**Crystals of two elements: calculated density and volume per atom**

The density and volume per atom of 10 crystals of two elements were calculated with r2SCAN+rVV10, using the unnamed code, and are collected in the table. Unlike the other quantities, the mean atomic mass is obtained from the formula rather than from the calculations.

```
crystal              mean atomic mass (u)  density (g/cm³)  volume per atom (Å³)
BBi (CsCl type)                     109.9             9.66                  18.9
PtSe2 (P6_3/mmc)                    117.7             9.30                  21.0
PbSe (rock salt)                    143.1             8.21                  28.9
WS2 (I4_1/amd)                       82.7             7.90                  17.4
PtS2 (P6_3mc)                        86.4             7.43                  19.3
SnO (P4/nmm)                         67.4             6.53                  17.1
In2Se3 (P-3m1)                       93.3             5.99                  25.9
MoS2 (2H-MoS2 type)                  53.4             4.90                  18.1
RbBr (rock salt)                     82.7             3.42                  40.2
Li2S (antifluorite)                  15.3             1.67                  15.2
```

In most cases, the mean atomic mass is higher where the density is higher. WS2 and In2Se3 depart from this tendency. WS2 has the higher density (7.90 g/cm³ against 5.99 g/cm³), yet its mean atomic mass (82.7 u) is lower than that of In2Se3 (93.3 u). The lower density of In2Se3 relative to WS2, despite its heavier atoms, follows entirely from its volume per atom, 25.9 Å³ compared with 17.4 Å³. Among the entries, the highest density belongs to BBi, at 9.66 g/cm³, and the lowest to Li2S, at 1.67 g/cm³.